### Effective hole mass, density and volume per atom for a set of crystals that contain silicon

Calculations with r2SCAN in VASP gave the effective hole mass, density and volume per atom of the 10 crystals that contain silicon in this table. Unlike the other columns, the mean atomic mass comes from the formula, not from the calculations.

<table>
<tr><th>crystal</th><th>hole mass (mₑ)</th><th>mean atomic mass (u)</th><th>density (g/cm³)</th><th>volume per atom (Å³)</th></tr>
<tr><td>Zn2Ag4Si2S5O3 (P1)</td><td>1.27</td><td>51.7</td><td>4.83</td><td>17.8</td></tr>
<tr><td>ZrHf2SiO8 (Cmmm)</td><td>2.25</td><td>50.4</td><td>7.43</td><td>11.3</td></tr>
<tr><td>La2MgSiO6 (R-3)</td><td>1.78</td><td>42.6</td><td>6.41</td><td>11.0</td></tr>
<tr><td>LuNbSiGeO8 (I-4m2)</td><td>4.54</td><td>41.4</td><td>6.08</td><td>11.3</td></tr>
<tr><td>SiGeSn2O8 (Imm2)</td><td>1.39</td><td>38.8</td><td>6.23</td><td>10.4</td></tr>
<tr><td>Si2GePbO8 (P3m1)</td><td>2.32</td><td>38.7</td><td>3.04</td><td>21.1</td></tr>
<tr><td>BeCdSi2P4 (I-4)</td><td>0.32</td><td>37.7</td><td>3.31</td><td>18.9</td></tr>
<tr><td>Sr2SiGeO6 (Pmma)</td><td>1.13</td><td>37.2</td><td>5.92</td><td>10.4</td></tr>
<tr><td>SiS2 (C2)</td><td>1.54</td><td>30.7</td><td>1.97</td><td>25.9</td></tr>
<tr><td>Li2TiSiO5 (P4/nmm)</td><td>1.52</td><td>18.9</td><td>3.12</td><td>10.1</td></tr>
</table>

As a tendency, the mean atomic mass is higher where the density is higher. SiGeSn2O8 breaks this tendency: its density is higher than that of Zn2Ag4Si2S5O3 (6.23 g/cm³ against 4.83 g/cm³), yet its mean atomic mass is lower (38.8 u against 51.7 u).

Although Zn2Ag4Si2S5O3 has heavier atoms than SiGeSn2O8, its volume per atom is 17.8 Å³ against 10.4 Å³. As density is mean atomic mass over volume per atom, this makes Zn2Ag4Si2S5O3 the less dense. Compare Sr2SiGeO6 with Si2GePbO8 as well. The density of Sr2SiGeO6 is higher (5.92 g/cm³ versus 3.04 g/cm³), while its mean atomic mass is lower (37.2 u versus 38.7 u), which is another exception. The lower density of Si2GePbO8 comes from the room its atoms take up: volume per atom 21.1 Å³, compared with 10.4 Å³ for Sr2SiGeO6. This outweighs their greater mass.